Calculated volume per atom and minimum direct gap of crystals of space group P-6m2

The table lists the volume per atom and minimum direct gap of 7 crystals of space group P-6m2. All values were calculated with rev-vdW-DF2 in CP2K.

```
crystal,volume per atom (Å³),minimum direct gap (eV)
W3MoO8,11.35,1.1
AlBPN,14.89,0.6
ScZn2Se3F,17.88,1.2
CaScH2N,18.53,0.6
Ga2SeS,23.66,0.8
Ca3Te2Se,30.36,2.5
BaLiBi,34.06,0.3
```

The volume per atom ranges from 11.35 Å³ for W3MoO8 to 34.06 Å³ for BaLiBi. There is no clear link between the volume per atom and the minimum direct gap in this set.